For this report I calculated the density and volume per atom of 10 elemental crystals with PBE+D3(BJ), using the unnamed code, and the results are collected in the table.

```
crystal  structure  density (g/cm³)  volume per atom (Å³)
Li        P6_3/mmc              0.6                  18.3
Zr        P6_3/mmc              6.8                  22.4
Si           P-3m1              2.3                  20.6
Re             fcc             21.0                  14.7
Tl          I4/mmm             11.6                  29.3
N             Pa-3              1.0                  23.1
Ta             hcp             16.5                  18.2
F             C2/c              1.8                  17.3
Mg             fcc              1.8                  21.8
S         P4_2/mnm              2.4                  22.2
```

For these crystals, knowing the volume per atom does not tell me much about the density. The mean atomic mass divided by the volume per atom gives the density. If the mass is in u and the volume in Å³, the result times 1.6605 is the density in g/cm³. The volume per atom ranges from 14.7 Å³ for Re to 29.3 Å³ for Tl. Although the volume per atom of Li (18.3 Å³) hardly differs from that of Ta (18.2 Å³), the density is 0.6 g/cm³ in one case and 16.5 g/cm³ in the other.